Calculated values of formation energy, maximum zone-centre phonon frequency without LO shift and minimum optical phonon frequency for 7 crystals that contain aluminium follow. Method: revPBE. Program: GPAW. Unlike the other columns, the mean atomic mass comes from the formula alone.

\begin{tabular}{lrrrr}
\hline
crystal & formation energy (eV/atom) & max. phonon at Γ, no LO shift (cm⁻¹) & min. optical phonon at Γ (cm⁻¹) & mean atomic mass (u) \\
\hline
AlBiSb2 (P-4m2) & 0.073 & 269 & 42.46 & 119.87 \\
InAlSb2 (P-4m2) & -0.164 & 296 & 51.47 & 96.33 \\
Al2SbAs (P3m1) & -0.301 & 340 & 58.10 & 62.66 \\
Al3As2P (Imm2) & -0.537 & 403 & 97.33 & 43.63 \\
GaAlN2 (P3m1) & -0.731 & 688 & 179.38 & 31.18 \\
Al2Mo (I4/mmm) & -0.093 & 303 & 236.71 & 49.97 \\
Al2Ru (I4/mmm) & -0.645 & 428 & 240.66 & 51.68 \\
\hline
\end{tabular}

The formation energy mostly falls as the maximum zone-centre phonon frequency without LO shift rises, being lower in crystals whose maximum zone-centre phonon frequency without LO shift is higher. Against this, Al2Mo has a higher maximum zone-centre phonon frequency without LO shift than InAlSb2 (303 cm⁻¹ against 296 cm⁻¹) but a higher formation energy (−0.093 eV/atom against −0.164 eV/atom). GaAlN2 has the highest maximum zone-centre phonon frequency without LO shift in the table (688 cm⁻¹), AlBiSb2 the lowest maximum zone-centre phonon frequency without LO shift (269 cm⁻¹). Crystals that contain antimony (3 in the table) average 302 cm⁻¹ in maximum zone-centre phonon frequency without LO shift, the remaining ones 456 cm⁻¹.